## Net spin moments per atom across crystals of two elements

Here are 9 crystals of two elements with their net spin moments per atom. The values come from PBE calculations run in GPAW. The crystal structures were relaxed with PBEsol beforehand. No calculation is behind the mean atomic mass. It is read off the formula.

| crystal | structure | mean atomic mass (u) | net moment per atom (μB) |
|---|---|---|---|
| NiO | R-3m | 37.35 | 0.000 |
| MnS | Cmc2_1 | 43.50 | 0.000 |
| Mn3Sn | I4/mmm | 70.88 | 0.244 |
| CoCu | P4/nmm | 61.24 | 0.750 |
| CoRh | Pm | 80.92 | 0.988 |
| MnRu3 | R-3m | 89.54 | 1.041 |
| MnSb | NiAs type | 88.35 | 1.450 |
| Fe2Pd | Immm | 72.70 | 1.959 |
| Fe3Pt | Cu3Au type | 90.65 | 1.995 |

Crystals with a higher mean atomic mass mostly have a larger net spin moment per atom as well, though not in every case. MnRu3 and Fe2Pd go against this. MnRu3 has the higher mean atomic mass of the two (89.54 u against 72.70 u), yet its net spin moment per atom is smaller: 1.041 μB against 1.959 μB. The mean atomic mass hardly differs between MnRu3 (89.54 u) and Fe3Pt (90.65 u), yet the net spin moment per atom does: 1.041 μB against 1.995 μB.